### Mean nearest-neighbour distance, effective electron mass and minimum direct gap for a set of crystals that contain beryllium

This table gives the mean nearest-neighbour distance, effective electron mass and minimum direct gap for 7 crystals that contain beryllium. The values come from calculations with LAK, done in VASP 6.6.1. The mean atomic mass is not a result of the calculations. It follows from the formula.

| crystal | structure | mean atomic mass (u) | mean nearest-neighbour distance (Å) | electron mass (mₑ) | minimum direct gap (eV) |
|---|---|---|---|---|---|
| CaBe2N2 | I4/mcm | 17.2 | 1.8196 | 0.544 | 3.27 |
| BeSO4 | I-4 | 17.5 | 1.4932 | 0.566 | 8.00 |
| BeSeO4 | I-4 | 25.3 | 1.6302 | 0.665 | 5.49 |
| SrBe2N2 | I4/mcm | 26.7 | 1.8691 | 0.429 | 2.62 |
| BeTeO4 | I-4 | 33.4 | 1.6575 | 0.602 | 3.81 |
| Be3CdSeS3 | Amm2 | 39.3 | 2.2284 | 0.421 | 2.63 |
| KBeSb | P6_3/mmc | 56.6 | 2.8605 | 0.491 | 1.69 |

At the top of the range in effective electron mass stands BeSeO4, with 0.665 mₑ. At the bottom stands Be3CdSeS3, with 0.421 mₑ. In most cases, a larger mean nearest-neighbour distance goes with a smaller effective electron mass. The tendency fails for BeSeO4 and BeSO4. Of the two, BeSeO4 has the larger mean nearest-neighbour distance, with 1.6302 Å against 1.4932 Å. But the effective electron mass of BeSeO4 is larger: 0.665 mₑ against 0.566 mₑ.